### Worked example: minimum optical phonon frequency and formation energy of crystals that contain germanium

Consider 12 crystals that contain germanium. For each of them, minimum optical phonon frequency and formation energy were calculated with SevenNet-l3i5, using SevenNet 0.13.0, and the results are collected in the table.

| crystal | structure | min. optical phonon at Γ (cm⁻¹) | formation energy (eV/atom) |
|---|---|---|---|
| ZrGeO4 | P4/mmm | −326 | −2.085 |
| GeSnS2 | P4/mmm | −160 | −0.284 |
| WMoGe | I-4m2 | −89 | 0.545 |
| ZrGeO4 | P-4m2 | −87 | −2.224 |
| HfSiGeO6 | P2 | −81 | −2.556 |
| Ge3Sn | P3m1 | 37 | 0.025 |
| TiCo6SiGe5 | P-6m2 | 39 | −0.394 |
| CuGeO2 | Cmc2_1 | 43 | −0.736 |
| Pd3PtSiGe3 | Pm | 54 | −0.497 |
| PtIr3SiGe3 | Pm | 60 | −0.452 |
| TiGe2S2O4 | P1 | 68 | −1.492 |
| AlCu6Ge | Pmm2 | 87 | −0.110 |

Of all entries, AlCu6Ge shows the highest minimum optical phonon frequency (87 cm⁻¹), while ZrGeO4 (P4/mmm) shows the lowest (−326 cm⁻¹). For this set, knowing formation energy tells us little about minimum optical phonon frequency. Negative entries in the table of phonon frequencies should be read as imaginary frequencies. Their presence shows that the structure is not stable in the form given.